### Crystals that contain titanium: volume per atom and density

We calculate the volume per atom and density of 9 crystals that contain titanium with PBE in VASP 6.6.1, and the following table reports the results. The formula of each crystal fixes its mean atomic mass, so this column is not a computed result.

| crystal | volume per atom (Å³) | mean atomic mass (u) | density (g/cm³) |
|---|---|---|---|
| Ti3PdSi (P-6m2) | 21.03 | 56 | 4.4 |
| Ti2Sn (Pn-3m) | 33.74 | 71 | 3.5 |
| TiB4 (Cmmm) | 8.33 | 18 | 3.6 |
| Ti3Ge2 (Pm-3m) | 20.40 | 58 | 4.7 |
| Ti2C (Pnnm) | 13.24 | 36 | 4.5 |
| SrTi2O4 (P2/m) | 13.35 | 35 | 4.4 |
| Ti3As4 (P-43m) | 25.22 | 63 | 4.2 |
| Yb2Ti (I4/mmm) | 30.83 | 131 | 7.1 |
| Ti2SnS (P6/mmm) | 22.15 | 62 | 4.6 |

For the density, Yb2Ti marks the upper end of the table at 7.1 g/cm³, and Ti2Sn marks the lower end at 3.5 g/cm³. We find no clear connection between the mean atomic mass and the density of these crystals.